The following 14 crystals of four elements are shown with formation energies. The calculations used LDA and were run in Quantum ESPRESSO. Unlike the other values, the mean atomic mass follows directly from the formula.

| crystal | structure | formation energy (eV/atom) | mean atomic mass (u) |
|---|---|---|---|
| TaCrWC | P-6m2 | 0.06 | 107.2 |
| ZnHgTeS | P3m1 | −0.35 | 106.4 |
| In4Sb2AsP | Ama2 | −0.12 | 101.1 |
| Ga2InSb2As | I-4m2 | −0.12 | 95.5 |
| GaInSbAs | R3m | −0.09 | 95.3 |
| Cs4VGaP4 | I222 | −0.51 | 77.6 |
| La2Fe3AuSi4 | P-4m2 | −0.66 | 75.5 |
| In2Ni3PBr | R3m | −0.32 | 73.8 |
| Sr2HfRuO6 | P4/mbm | −2.97 | 55.1 |
| Al2Ga3As3P2 | Cm | −0.41 | 55.0 |
| TaNbV2S8 | C2/m | −1.04 | 52.7 |
| IrRu2MoO8 | Cmm2 | −1.58 | 51.5 |
| Si4GePbN8 | R3m | −0.65 | 36.0 |
| FeSiGeO6 | P2 | −1.95 | 28.1 |

Most pairs of crystals follow one pattern. The one with the higher mean atomic mass also has the higher formation energy. Compare Sr2HfRuO6 and Si4GePbN8. The mean atomic mass is higher for Sr2HfRuO6 (55.1 u) than for Si4GePbN8 (36.0 u). The formation energy is lower for Sr2HfRuO6 (−2.97 eV/atom) than for Si4GePbN8 (−0.65 eV/atom). Of these crystals, TaCrWC has the highest formation energy, at 0.06 eV/atom. Sr2HfRuO6 has the lowest formation energy, at −2.97 eV/atom.